Calculations with PBE in the unnamed code were carried out for 9 crystals that contain chromium. The table gives the resulting net spin moment per atom and mean nearest-neighbour distance.

| crystal | structure | net moment per atom (μB) | mean nearest-neighbour distance (Å) |
|---|---|---|---|
| Zr2TiCrN4 | P2/m | 0.000 | 2.17 |
| VCrCd2Pt2 | Cm | 0.000 | 2.66 |
| KCrO2 | C2/m | 0.000 | 2.20 |
| HfVCr4C4 | C2/m | 0.069 | 1.99 |
| Rb4CrPtF12 | R-3m | 0.111 | 2.17 |
| LaMnCrIr2As12 | P-1 | 0.117 | 2.47 |
| Cr6FeNi | Pm-3 | 0.261 | 2.30 |
| Cr2FeAuO4 | C2/m | 1.125 | 1.97 |
| Cr3Se4 | C2/m | 1.423 | 2.55 |

In this table, the mean nearest-neighbour distance shows no clear dependence on the net spin moment per atom.